### Data for crystals that contain nitrogen: c-axis Drude plasma energy, basal-plane product of resistivity and mean free path and maximum zone-centre phonon frequency without LO shift

Listed here are the c-axis Drude plasma energy, basal-plane product of resistivity and mean free path and maximum zone-centre phonon frequency without LO shift of 11 crystals that contain nitrogen, each value calculated with r2SCAN in the unnamed plane-wave code.

```
crystal   structure  c-axis Drude plasma energy (eV)  basal-plane product of resistivity and mean free path (×10⁻¹⁶ Ω m²)  max. phonon at Γ, no LO shift (cm⁻¹)
Zr3CN2       I4/mmm                            4.905                                                                 8.79                                   547
V2CN          P-6m2                            7.229                                                                14.60                                   699
ZrHfN2       P4/mmm                            9.112                                                                 6.58                                   509
TiTaN2        P-3m1                            3.645                                                                 8.07                                   517
Ta2NbN3         P-6                            3.176                                                                33.48                                   682
Ta2MoN3         P-6                            3.893                                                                12.42                                   673
Ti2N      CdI2 type                            4.293                                                                 9.32                                   571
Hf2TaC2N       P3m1                            4.223                                                                11.65                                   622
ZrHf2C2N      P-3m1                            3.961                                                                13.53                                   646
Hf2NbCN2      P-3m1                            5.464                                                                 8.06                                   648
TiMoN        I4_1md                            2.556                                                                11.96                                   615
```

Crystals with a larger basal-plane product of resistivity and mean free path mostly have a higher maximum zone-centre phonon frequency without LO shift as well. I note Ti2N and Hf2NbCN2 as one departure from the rule. The basal-plane product of resistivity and mean free path of Ti2N (9.32 ×10⁻¹⁶ Ω m²) is larger than that of Hf2NbCN2 (8.06 ×10⁻¹⁶ Ω m²), and still its maximum zone-centre phonon frequency without LO shift, 571 cm⁻¹, is lower than 648 cm⁻¹. In this table the largest basal-plane product of resistivity and mean free path belongs to Ta2NbN3, with 33.48 ×10⁻¹⁶ Ω m², and the smallest basal-plane product of resistivity and mean free path to ZrHfN2, with 6.58 ×10⁻¹⁶ Ω m².